## Table: volume per atom and density for crystals that contain titanium

The table lists the volume per atom and density of 10 crystals that contain titanium, calculated with MACE-MPA-0+D3(BJ) in MACE 0.3.16. The mean atomic mass is listed for reference. It was not computed. It is fixed by the formula.

```
crystal	structure	volume per atom (Å³)	density (g/cm³)	mean atomic mass (u)
TiGeO4	F-43m	22.942	2.226	30.75
Mg2ZrHfTi2O10	Cm	12.533	4.754	35.88
SrTiO3	R3c	12.049	5.057	36.70
Zr2HfTiO8	I-4	11.176	6.646	44.73
TiBrN	Pmmn	18.031	4.352	47.26
Ba3ZrTi2O9	Cmmm	13.614	6.041	49.53
ZrHfTi2S8	Pmm2	21.398	4.022	51.83
Hf3TiO8	P-4m2	10.744	9.161	59.28
TiPbSO2	P4/mmm	15.209	6.968	63.83
Ti2SnPb3O9	Cmmm	12.784	8.487	65.34
```

Start with the extremes. TiGeO4 has the largest volume per atom in the table, at 22.942 Å³. Hf3TiO8 has the smallest, at 10.744 Å³. A rough rule holds in this set. A higher density tends to come with a smaller volume per atom. Treat it as a tendency only.

Here is a case that breaks the rule. TiPbSO2 has a density of 6.968 g/cm³, Mg2ZrHfTi2O10 one of 4.754 g/cm³. So the density is higher for TiPbSO2. Its volume per atom is 15.209 Å³, though, and that is larger than 12.533 Å³ for Mg2ZrHfTi2O10. TiPbSO2 is denser than Mg2ZrHfTi2O10, even though its volume per atom is larger. The reason is that its atoms are heavier on average: 63.83 u against 35.88 u. Density is mean atomic mass over volume per atom, so the heavier atoms win.